## Gap between filled and empty levels and maximum atomic spin moment, computed for point defects in crystals that contain lead

Below you'll find the gap between filled and empty levels and maximum atomic spin moment of 7 point defects in crystals that contain lead. Everything was calculated in the unnamed plane-wave code at the HSE06 level. Before any of this, the crystal structures were relaxed using PBE.

| crystal | crystal structure | defect | gap between filled and empty levels (eV) | max. spin moment of an atom (μB) |
|---|---|---|---|---|
| Ba2TiPbO6 | P4mm | Ti vacancy, cell of 39 atoms | 0.0 | 0.9 |
| PbBr2 | – | 6.25% Sb, sheet | 0.5 | 0.3 |
| PbSbClO2 | Cmcm | In-doped, cell of 30 atoms | 1.4 | 0.2 |
| ZrTi2Pb3O9 | P4mm | Au-doped, cell of 30 atoms | 1.8 | 0.5 |
| PbTiO3 | Cmm2 | N-doped, −2.4% biaxial strain in the (110) plane, cell of 40 atoms | 1.3 | 0.6 |
| HfTiPb2O6 | P4mm | Ga-doped, cell of 30 atoms | 1.8 | 0.2 |
| Fe2PbAs2H2O10 | C2/m | 25% Pt | 0.0 | 4.0 |

Crystals with a larger maximum atomic spin moment mostly have a smaller gap between filled and empty levels. Au-doped ZrTi2Pb3O9 and In-doped PbSbClO2 don't follow the trend. The maximum atomic spin moment of Au-doped ZrTi2Pb3O9 is 0.5 μB, that of In-doped PbSbClO2 0.2 μB, yet Au-doped ZrTi2Pb3O9 has the larger gap between filled and empty levels: 1.8 eV against 1.4 eV.